### Selected crystals of four elements and their calculated densities of states near the Fermi level

This table gives calculated values of the densities of states near the Fermi level for 9 crystals of four elements. The calculations used PW91 and were carried out in GPAW 26.7.0. Structural relaxation preceded these calculations and was performed with PBEsol. The mean atomic mass requires no calculation of the crystal, since it is fixed by the chemical formula.

```
crystal,mean atomic mass (u),DOS within 0.2 eV of the Fermi level (states/eV per atom)
WMoSi3Ge (P4mm),73,0.104
SnPbPF (Amm2),94,0.245
PdPtSiGe (Pm),101,0.280
CsKCa2Sb2 (Pmmm),83,0.285
MgScPtSi (P6_3mc),73,0.286
Ni3PtSi3Ge (Pm),66,0.301
CsKCa2P2 (Pmmm),52,0.310
AlRuBi2O6 (Fm-3m),64,0.431
Li4ZnIn2Co (R3m),48,0.450
```

Of all the entries, Li4ZnIn2Co shows the highest density of states near the Fermi level (0.450 states/eV per atom), while WMoSi3Ge shows the lowest density of states near the Fermi level (0.104 states/eV per atom). A higher mean atomic mass is, for the most part, accompanied by a lower density of states near the Fermi level. A counterexample is provided by PdPtSiGe and WMoSi3Ge. With a mean atomic mass of 101 u, PdPtSiGe exceeds the 73 u of WMoSi3Ge in this respect, yet its density of states near the Fermi level is higher: 0.280 states/eV per atom, as opposed to 0.104 states/eV per atom for WMoSi3Ge. Among the crystals in the table, 3 contain germanium. Their mean density of states near the Fermi level is 0.228 states/eV per atom, compared with 0.335 states/eV per atom for the remainder. These calculations make no statement about whether the crystals can all be obtained, and certain of them are known only as computed structures.